Calculated band gaps of crystals that contain tin

The table below lists the band gaps of 8 crystals that contain tin, as calculated with r2SCAN+SOC in the unnamed plane-wave code. The geometries were taken from an earlier relaxation with PBE+D3(BJ). Unlike the other columns, the mean atomic mass was not calculated but derived from the formula.

```
crystal,mean atomic mass (u),band gap (eV)
MgZnSn2O4 (P4/nmm),48.9,1.643
SnO2 (CdI2 type),50.2,2.433
CuSnO2 (P4mm),53.6,0.000
SnS2 (CdI2 type),60.9,1.539
SnSeS (P-3m1),76.6,0.000
SnSeS (P3m1),76.6,0.980
TaSnSe2S2 (Pm),87.0,0.000
SnTe2 (CdI2 type),124.6,0.000
```

For most entries, a higher mean atomic mass is accompanied by a smaller band gap. This does not hold for SnSeS (P3m1) and CuSnO2. The mean atomic mass of SnSeS (P3m1) is higher (76.6 u against 53.6 u), but its band gap is larger (0.980 eV against 0.000 eV). Averaged over the 3 crystals that contain oxygen, the band gap is 1.359 eV, and averaged over the others, 0.504 eV.